This table holds calculated values for 16 aluminium interstitials in crystals that contain arsenic. It gives their defect formation energy and maximum shift of a host atom. PBEsol in VASP 6.6.1 was used.

```
crystal      crystal structure                                                                      defect  defect formation energy (eV)  max. shift of a host atom (Å)
Al5AsP4                    I-4                                           Al interstitial, cell of 41 atoms                          3.48                          0.181
AlGa3As2P2                P3m1                                           Al interstitial, cell of 33 atoms                          2.10                          2.526
Al7GaAs8                  C2/m                                           Al interstitial, cell of 33 atoms                          0.96                          0.473
AlAs                     I-4m2    Al interstitial, −1% biaxial strain in the (001) plane, cell of 33 atoms                          3.26                          0.202
ScAlAsP                 Pmn2_1                                           Al interstitial, cell of 33 atoms                         -0.06                          0.473
Al3SbAs2                 I-4m2                                           Al interstitial, cell of 31 atoms                          2.23                          0.190
AlGa5As2N4                P3m1                                           Al interstitial, cell of 37 atoms                          0.31                          1.794
AlGa2As3                 P-4m2                                           Al interstitial, cell of 25 atoms                          2.49                          1.833
Al4GaSb2As3               Imm2                                           Al interstitial, cell of 31 atoms                          2.21                          0.322
AlIn2As3                 I-4m2                                           Al interstitial, cell of 31 atoms                          2.65                          0.149
Al10Sb5As4P                 P1                                           Al interstitial, cell of 41 atoms                          2.13                          0.189
Al5SbAs3P                   Cm                                           Al interstitial, cell of 31 atoms                          2.61                          0.198
AlGa2AsP2                   Cm                                           Al interstitial, cell of 37 atoms                          3.44                          0.158
AlIn4Sb3As2                R3m                                           Al interstitial, cell of 31 atoms                          1.58                          1.375
Al4AsP3                    R3m                                           Al interstitial, cell of 49 atoms                          3.53                          0.190
AlInAs2                  P-4m2  Al interstitial, +2.4% biaxial strain in the (001) plane, cell of 33 atoms                          2.68                          0.121
```

The maximum shift of a host atom is largest for the Al interstitial in AlGa3As2P2 (2.526 Å) and smallest for the Al interstitial in AlInAs2 (0.121 Å). The defect formation energy and the maximum shift of a host atom tend to move in opposite directions. A higher defect formation energy mostly goes with a smaller maximum shift of a host atom. One exception is the Al interstitial in Al4AsP3. It has a higher defect formation energy than the Al interstitial in AlIn2As3 (3.53 eV against 2.65 eV), but a larger maximum shift of a host atom (0.190 Å against 0.149 Å).

The defects carry no charge. Their energies refer to the pure elements as the source and sink of atoms.